## Substitution energy and maximum gap near the Fermi level across point defects in crystals that contain tin

The table below covers 7 point defects in crystals that contain tin and gives the substitution energy and maximum gap near the Fermi level of each. PBEsol calculations in Quantum ESPRESSO 7.5 supply every value.

| crystal | crystal structure | defect | substitution energy (eV) | max. gap near the Fermi level (eV) |
|---|---|---|---|---|
| SnSe2 | – | Zr-doped, sheet, cell of 36 atoms | -2.334 | 0.51 |
| K2SnAs2S6 | P-3 | Si-doped, cell of 33 atoms | 0.347 | 0.89 |
| ZnSnO3 | R-3 | Ga-doped, cell of 40 atoms | -0.121 | 1.24 |
| Zn2GeSnO6 | R3 | Ga-doped, cell of 40 atoms | 1.292 | 1.51 |
| Mg2SiSnN4 | C2 | Ge-doped, cell of 32 atoms | 2.321 | 2.08 |
| Zn2SiSnO6 | P2_1/c | Al-doped, cell of 40 atoms | 1.395 | 2.25 |
| Si2SnO6 | C2 | N-doped, cell of 36 atoms | 5.095 | 2.48 |

As a rule, though not without exceptions, the substitution energy is higher where the maximum gap near the Fermi level is larger. Ga-doped ZnSnO3 breaks the pattern relative to Si-doped K2SnAs2S6. Its maximum gap near the Fermi level is larger (1.24 eV against 0.89 eV), while its substitution energy is lower (-0.121 eV against 0.347 eV). The 3 crystals that contain silicon have a mean substitution energy of 2.937 eV. The others average -0.204 eV. At 5.095 eV, the substitution energy of N-doped Si2SnO6 is the highest in the table. Zr-doped SnSe2 sits at the other end with -2.334 eV. Defect energies here refer to neutral defects, with atoms exchanged with the pure elements.